This table contains calculated values of outward shift of the neighbours, maximum gap near the Fermi level and maximum shift of a host atom for 11 point defects in crystals that contain nitrogen. All calculations were done in VASP using PBEsol.

| crystal | crystal structure | defect | mean outward shift of neighbours (Å) | max. gap near the Fermi level (eV) | max. shift of a host atom (Å) |
|---|---|---|---|---|---|
| Al4GaN5 | R3m | Ga-on-Al antisite (site 2 of 4), cell of 40 atoms | 0.045 | 2.8 | 0.05 |
| Sc3InN4 | I4/mmm | In vacancy, cell of 31 atoms | 0.065 | 0.5 | 0.07 |
| YSc2InN4 | I-4m2 | Sc-on-Y antisite, cell of 32 atoms | −0.063 | 0.7 | 0.08 |
| ScAlN2 | P4/mmm | Sc vacancy, cell of 31 atoms | 0.041 | 1.4 | 0.08 |
| Sc5Al3N8 | P-6m2 | N vacancy (site 2 of 5), cell of 47 atoms | 0.037 | 0.8 | 0.13 |
| YAl2InN4 | P-42m | Y vacancy, cell of 31 atoms | 0.072 | 0.7 | 0.15 |
| GaAl3N4 | Pm-3m | N vacancy (next to 4 Al and 2 Ga), cell of 31 atoms | 0.004 | 1.7 | 0.15 |
| GaInN2 | P3m1 | N vacancy (site 4 of 8), cell of 47 atoms | −0.070 | 0.5 | 0.17 |
| Sc3AlN4 | P4/mmm | Sc vacancy (site 2 of 2), cell of 31 atoms | 0.123 | 0.5 | 0.18 |
| ZnCdC4S4N4 | I-4 | N-on-S antisite, cell of 28 atoms | −0.030 | 3.0 | 0.23 |
| ScAl2In3N6 | Cm | In-on-Al antisite (site 2 of 2), cell of 36 atoms | 0.206 | 1.1 | 0.23 |

Averaged over the 5 crystals that contain indium, the maximum gap near the Fermi level is 0.7 eV, compared with 1.7 eV for the remaining crystals. A clear trend of the outward shift of the neighbours with the maximum gap near the Fermi level is not found for these crystals.